Crystals that contain copper: calculated net spin moment per atom, density, degree of spin polarisation near the Fermi level and mean nearest-neighbour distance

This table gives the net spin moment per atom, density, degree of spin polarisation near the Fermi level and mean nearest-neighbour distance for 8 crystals that contain copper. The values come from calculations with r2SCAN, done in the unnamed plane-wave code.

| crystal | structure | net moment per atom (μB) | density (g/cm³) | degree of spin polarisation (%) | mean nearest-neighbour distance (Å) |
|---|---|---|---|---|---|
| MnCuSb | half-Heusler | 1.6 | 7.1 | 3.46 | 2.64 |
| Ni2CuIr3 | P3m1 | 0.3 | 16.2 | 9.59 | 2.56 |
| Fe2Co3Cu3 | P4mm | 1.4 | 8.7 | 52.71 | 2.47 |
| NiCu2SnS4 | I-4 | 0.2 | 4.7 | 68.30 | 2.28 |
| TbCuAs2 | P4/nmm | 1.5 | 8.3 | 80.69 | 2.67 |
| Nd2CuO4 | I4/mmm | 0.8 | 7.5 | 93.50 | 2.16 |
| MnCu3Se2S2 | Cmm2 | 0.2 | 4.7 | 96.22 | 2.26 |
| NiCuO2 | R-3m | 0.2 | 6.2 | 99.97 | 1.84 |

The mean net spin moment per atom is 0.2 μB for the 3 crystals that contain nickel. It is 1.1 μB for the remaining crystals. The mean nearest-neighbour distance and the net spin moment per atom tend to rise together. Where the mean nearest-neighbour distance is larger, the net spin moment per atom is mostly larger too. NiCu2SnS4 does not fit the pattern when set beside Nd2CuO4. Its mean nearest-neighbour distance is larger (2.28 Å against 2.16 Å). Its net spin moment per atom is smaller (0.2 μB against 0.8 μB).